For 7 films with (010) faces, the table lists the density of states near the Fermi level, work function and maximum atomic spin moment as computed with PBE. I ran all calculations in CP2K 2026.2. The structures used here had been relaxed beforehand with PBEsol, a different method.

| crystal | crystal structure | film | DOS within 0.2 eV of the Fermi level (states/eV per atom) | work function (eV) | max. spin moment of an atom (μB) |
|---|---|---|---|---|---|
| Fe3B10P2(010) | – | 8 Å, P at the surface | 0.323 | 5.2 | 1.0 |
| MnFeB2(010) | Pmc2_1 | 12.1 Å | 0.531 | 4.6 | 2.3 |
| FeMo(010) | Cmme | 8.3 Å | 0.847 | 4.5 | 2.6 |
| Fe2Co(010) | Fmmm | 4.0 Å | 0.793 | 4.3 | 2.8 |
| TaCrO4(010) | Cmmm | 13.1 Å | 0.086 | 5.2 | 3.0 |
| SrFeCuO3(010) | Amm2 | 3.9 Å | 0.306 | 3.9 | 3.3 |
| MnFe2Ni3B3(010) | – | 8 Å, Mn at the surface | 0.564 | 3.2 | 3.9 |

I observe a tendency for the maximum atomic spin moment to decrease as the work function increases, with some exceptions. An exception is found for TaCrO4(010) and FeMo(010): the work function of TaCrO4(010) is larger (5.2 eV against 4.5 eV), yet its maximum atomic spin moment is larger (3.0 μB against 2.6 μB). MnFe2Ni3B3(010) shows the largest maximum atomic spin moment in the table, 3.9 μB, while Fe3B10P2(010) shows the smallest, 1.0 μB.